# Films that contain iridium, work function, mean nearest-neighbour distance and surface energy

Calculated work function, mean nearest-neighbour distance and surface energy of 6 films that contain iridium are given below. Method: LDA. Program: unnamed code.

```
crystal         crystal structure    film  work function (eV)  mean nearest-neighbour distance (Å)  surface energy (J/m²)
Ba2IrO4(001)               I4/mmm  19.6 Å               2.258                               2.1774                    0.6
Al6CuIrMo(100)               I4mm   4.0 Å               4.413                               2.4280                    1.6
TiIrO4(100)                  Cmmm   9.5 Å               6.162                               1.9045                    1.8
Au2PtIr(11-20)              P-6m2   4.1 Å               5.376                               2.5856                    2.0
YIr2Si2(100)               I4/mmm   6.0 Å               4.696                               2.4673                    2.4
Ir5Ru(100)                   C2/m   6.6 Å               5.607                               2.6286                    2.9
```

Surface energy and mean nearest-neighbour distance tend to rise together: where surface energy is higher, mean nearest-neighbour distance is mostly larger. TiIrO4(100) and Ba2IrO4(001) depart from this. The surface energy of TiIrO4(100) is higher (1.8 J/m² against 0.6 J/m²), but its mean nearest-neighbour distance is smaller (1.9045 Å against 2.1774 Å). Mean nearest-neighbour distance ranges from 1.9045 Å for TiIrO4(100) to 2.6286 Å for Ir5Ru(100).